Distance to the site's neighbours and change in volume per atom of point defects in crystals that contain silicon

Here are 12 point defects in crystals that contain silicon. The columns show distance to the site's neighbours and change in volume per atom. These are calculated values. The method is PET-OMAD-S, and the program is UPET.

```
crystal,crystal structure,defect,mean distance to neighbours (Å),change in volume (%)
SiGe5N8,Pm,20% Al,1.86,0.9
WSi2,I4/mmm,"Zn-doped, cell of 48 atoms",2.63,0.3
MoSiC2,P3m1,12.5% Ga,2.02,1.2
Pt4Si3Ge,Pm,"16.7% Bi, −3% biaxial strain in the (001) plane",2.99,11.5
NiSi2,fluorite,"Ga-doped, cell of 24 atoms",2.38,0.3
Si5Ge3C2,R3m,"Al-doped, cell of 30 atoms",2.37,-0.1
TaSiC2,P3m1,25% In,2.14,2.1
SiGe,Pmm2,"Bi-doped, cell of 32 atoms",2.66,2.4
Si,R-3m,"Ga-doped, −2.4% biaxial strain in the (111) plane, cell of 32 atoms",2.35,0.3
ZrTiSi4,F222,"Ta-doped, cell of 36 atoms",2.69,-1.2
Si4Ge,R-3m,"As-doped, cell of 30 atoms",2.42,0.1
TiNbSi4,Amm2,25% Ge,2.62,2.9
```

The top value of the distance to the site's neighbours belongs to Pt4Si3Ge with 16.7% Bi: 2.99 Å. The bottom value belongs to SiGe5N8 with 20% Al: 1.86 Å. Compare the change in volume per atom with the distance to the site's neighbours. No clear pattern appears. Averages help here. The 3 crystals that contain carbon reach a mean distance to the site's neighbours of 2.18 Å. The rest give a mean of 2.51 Å.